Computed maximum zone-centre phonon frequency without LO shift and volume per atom in crystals of space group I-42d

Here you find 7 crystals of space group I-42d with their maximum zone-centre phonon frequency without LO shift and volume per atom, all calculated with MACE-MPA-0 using MACE.

```
crystal  max. phonon at Γ, no LO shift (cm⁻¹)  volume per atom (Å³)
HfSe2                                  220.78                 33.88
InAgSe2                                188.86                 29.15
GaAgSe2                                215.09                 25.85
AlAgSe2                                342.55                 25.39
GaCuSe2                                222.68                 22.70
BeSnP2                                 510.14                 20.01
GaCuS2                                 329.16                 19.20
```

The maximum zone-centre phonon frequency without LO shift ranges from 188.86 cm⁻¹ for InAgSe2 up to 510.14 cm⁻¹ for BeSnP2. As a rule, where the volume per atom is larger, the maximum zone-centre phonon frequency without LO shift is lower.

Among the exceptions I count HfSe2 and InAgSe2. Here the crystal with the larger volume per atom, HfSe2 (33.88 Å³ against 29.15 Å³), has the higher maximum zone-centre phonon frequency without LO shift (220.78 cm⁻¹ against 188.86 cm⁻¹). Along AlAgSe2 342.55 cm⁻¹, GaAgSe2 215.09 cm⁻¹, InAgSe2 188.86 cm⁻¹ only one element is replaced, each time by the next one down the same group, and the maximum zone-centre phonon frequency without LO shift goes down every time.